We ran RPBE calculations in SIESTA for 8 crystals of space group Cmmm that contain tungsten and report their density and mean nearest-neighbour distance in the following table. The column with the mean atomic mass needs no calculation, since the formula fixes it.

| crystal | mean atomic mass (u) | density (g/cm³) | mean nearest-neighbour distance (Å) |
|---|---|---|---|
| WMo | 140 | 14.32 | 2.76 |
| ZrW | 138 | 12.05 | 2.90 |
| Al2W | 79 | 8.53 | 2.67 |
| HfWO4 | 71 | 9.49 | 2.06 |
| Hf3WO8 | 71 | 9.22 | 2.07 |
| W2MoO9 | 51 | 5.43 | 1.92 |
| WMo3O8 | 50 | 7.27 | 2.00 |
| Ti3WO8 | 38 | 5.66 | 1.97 |

As a rule, the mean nearest-neighbour distance tends to be larger where the mean atomic mass is higher. Compare WMo and ZrW: WMo has a higher mean atomic mass, 140 u against 138 u, and still its mean nearest-neighbour distance of 2.76 Å is smaller than the 2.90 Å of ZrW. ZrW has the largest mean nearest-neighbour distance in the table, 2.90 Å, and W2MoO9 the smallest, 1.92 Å.